Current results on Fermi velocities for crystals that contain vanadium

The table below lists the Fermi velocities I have calculated so far for 13 crystals that contain vanadium, using LAK in VASP 6.6.1. The crystal structures used here had already been relaxed with r2SCAN before I ran these calculations. Mean atomic masses follow from the formulas alone. They are not output of the calculations.

| crystal | structure | mean Fermi velocity (×10⁵ m/s) | mean atomic mass (u) |
|---|---|---|---|
| V3Zn | Cu3Au type | 3.535 | 54.55 |
| V3Cu | Cu3Au type | 2.323 | 54.09 |
| V2SeS | Imm2 | 3.162 | 53.23 |
| TiVN2 | P4/mmm | 5.001 | 31.71 |
| V2H | C222 | 3.535 | 34.30 |
| V2N | R-3m | 3.282 | 38.63 |
| VWCN | R3m | 4.731 | 65.20 |
| TiVGe2 | Pmm2 | 4.585 | 61.02 |
| V3Au | Cu3Au type | 2.709 | 87.45 |
| V3Pd | Cu3Au type | 2.711 | 64.81 |
| V2C | CdI2 type | 2.529 | 37.96 |
| NbVSiC | R3m | 3.535 | 45.99 |
| TiVCN | R3m | 4.356 | 31.21 |

I find the highest Fermi velocity for TiVN2, at 5.001 ×10⁵ m/s, and the lowest Fermi velocity for V3Cu, at 2.323 ×10⁵ m/s. The values of mean atomic mass do not follow the Fermi velocity in any obvious way. The Fermi velocity of V3Au, 2.709 ×10⁵ m/s, is close to that of V3Pd, 2.711 ×10⁵ m/s. The mean atomic mass is not, since I get 87.45 u and 64.81 u. Among the crystals that contain titanium, 3 in all, the Fermi velocity averages 4.647 ×10⁵ m/s, against 3.205 ×10⁵ m/s for the others. These results do not establish that all of the crystals can be made. Some of them exist so far only on paper.